Volume per atom and Fermi velocity of crystals that contain nitrogen, calculated values

The following table holds 12 crystals that contain nitrogen together with their volume per atom and Fermi velocity, all calculated by me with AM05 in VASP. A calculation of this type does not tell me whether a crystal can be made, and some of those listed exist only on paper.

```
crystal  structure  volume per atom (Å³)  mean Fermi velocity (×10⁵ m/s)
AlGaAsN       Pmm2                16.031                             4.5
ZrInCN      P4/mmm                12.807                             7.5
LuN2      fluorite                12.455                             3.6
HfN      rock salt                11.275                            11.1
ZrTaN2      P4/mmm                11.038                             9.2
BSi2N         Pmm2                10.816                             8.2
WMoN2       P4/mmm                 9.872                             5.8
WMoN2        P-3m1                 9.823                             7.6
TiMoCN         R3m                 9.762                             5.3
Ti2CN         R-3m                 9.592                             6.1
TiN      rock salt                 9.304                             7.3
VWN2          Imm2                 9.214                             4.1
```

I find the largest volume per atom for AlGaAsN (16.031 Å³) and the smallest for VWN2 (9.214 Å³). I looked for a connection between the volume per atom and the Fermi velocity but see none that is clear. Although TiN and VWN2 have nearly equal volumes per atom, 9.304 Å³ and 9.214 Å³, their Fermi velocities of 7.3 ×10⁵ m/s and 4.1 ×10⁵ m/s are clearly different.